Computed effective electron mass and effective hole mass across crystals of space group P3m1 that contain tellurium

The table below lists the effective electron mass and effective hole mass of 12 crystals of space group P3m1 that contain tellurium, calculated with PBEsol in GPAW.

| crystal | electron mass (mₑ) | hole mass (mₑ) |
|---|---|---|
| Zn5PbTe6 | 0.602 | 0.32 |
| Pb4TeSe2S | 0.564 | 0.62 |
| Ba3Te2Se | 0.517 | 0.84 |
| Sn4TeSe4S3 | 0.400 | 0.58 |
| MgPbTeSe | 0.397 | 0.44 |
| ZnBeTe2 | 0.394 | 0.30 |
| Mg6Te5Se | 0.207 | 0.48 |
| MgZn3Te2Se2 | 0.131 | 0.30 |
| MgCdTe2 | 0.112 | 0.30 |
| Zn6TeSe4S | 0.092 | 0.25 |
| MgCd2Te3 | 0.090 | 0.24 |
| MgBeHg2Te4 | 0.048 | 0.12 |

The largest effective electron mass in the table belongs to Zn5PbTe6 (0.602 mₑ), the smallest to MgBeHg2Te4 (0.048 mₑ). Effective electron mass and effective hole mass tend to rise together here, with some exceptions. Against the tendency, Zn5PbTe6 shows a larger effective electron mass than Sn4TeSe4S3 (0.602 mₑ vs. 0.400 mₑ), while its effective hole mass is smaller (0.32 mₑ vs. 0.58 mₑ). Averaged over the 3 crystals that contain lead, the effective electron mass is 0.521 mₑ, against 0.221 mₑ for the rest.